The table below gives the volume per atom and density of 8 crystals that contain tantalum, which I calculated with SevenNet-l3i5+D3(BJ) in SevenNet 0.13.0. I did not calculate the mean atomic mass. It follows from the chemical formula.

| crystal | structure | volume per atom (Å³) | mean atomic mass (u) | density (g/cm³) |
|---|---|---|---|---|
| ScTaGe2O8 | I-4 | 10.1 | 41.6 | 6.809 |
| Ta2Zn4O9 | P-3c1 | 11.2 | 51.2 | 7.611 |
| LiTaO3 | P4/mbm | 11.4 | 47.2 | 6.854 |
| MgTaNbO6 | P-42_1m | 11.6 | 43.8 | 6.259 |
| Na2TaNbO6 | R3 | 12.1 | 41.6 | 5.712 |
| LaTaO4 | Cmc2_1 | 13.7 | 64.0 | 7.748 |
| TaBi2PO8 | P2/c | 14.4 | 63.2 | 7.284 |
| TaBi2AsO8 | P2/c | 15.1 | 66.8 | 7.354 |

The volume per atom is largest for TaBi2AsO8 and smallest for ScTaGe2O8. As a rule, a larger volume per atom goes with a higher mean atomic mass in this table, with some exceptions. Na2TaNbO6 and Ta2Zn4O9 go against this: Na2TaNbO6 has the larger volume per atom of the two (12.1 Å³ against 11.2 Å³), yet its mean atomic mass is lower (41.6 u against 51.2 u).